What follows is a table of 10 crystals of space group R3. The formation energy, band gap and volume per atom in it were calculated at the optB88-vdW level with SIESTA. Unlike the other columns, the mean atomic mass is simply worked out from the formula.

<table>
<tr><th>crystal</th><th>formation energy (eV/atom)</th><th>band gap (eV)</th><th>volume per atom (Å³)</th><th>mean atomic mass (u)</th></tr>
<tr><td>Sc3GaO6</td><td>-3.537</td><td>4.2</td><td>11.391</td><td>30.1</td></tr>
<tr><td>Sc2GaInO6</td><td>-2.980</td><td>3.0</td><td>11.787</td><td>37.0</td></tr>
<tr><td>ScGaIn2O6</td><td>-2.438</td><td>2.1</td><td>12.119</td><td>44.0</td></tr>
<tr><td>ScIn3O6</td><td>-2.290</td><td>1.9</td><td>13.027</td><td>48.5</td></tr>
<tr><td>GaIn3O6</td><td>-1.902</td><td>1.0</td><td>12.447</td><td>51.0</td></tr>
<tr><td>BaSrLaRuO6</td><td>-2.766</td><td>0.3</td><td>15.508</td><td>56.1</td></tr>
<tr><td>Zr6PC2N</td><td>-1.055</td><td>0.0</td><td>16.472</td><td>61.6</td></tr>
<tr><td>Pd4Bi4TeSe3</td><td>-0.313</td><td>0.0</td><td>24.697</td><td>135.5</td></tr>
<tr><td>Hg6Se5S</td><td>-0.304</td><td>0.0</td><td>29.967</td><td>135.9</td></tr>
<tr><td>Pd4Bi4Te3Se</td><td>-0.278</td><td>0.0</td><td>25.962</td><td>143.6</td></tr>
</table>

Volume per atom and mean atomic mass broadly move in the same direction in this set: a larger volume per atom tends to come with a higher mean atomic mass. Compare ScIn3O6 with GaIn3O6. Although ScIn3O6 has the larger volume per atom, 13.027 Å³ against 12.447 Å³, its mean atomic mass of 48.5 u is lower than that of GaIn3O6, 51.0 u.

The volume per atom ranges from 11.391 Å³ for Sc3GaO6 up to 29.967 Å³ for Hg6Se5S. Among the 3 crystals that contain selenium, the mean volume per atom is 26.875 Å³. The remaining crystals give 13.250 Å³.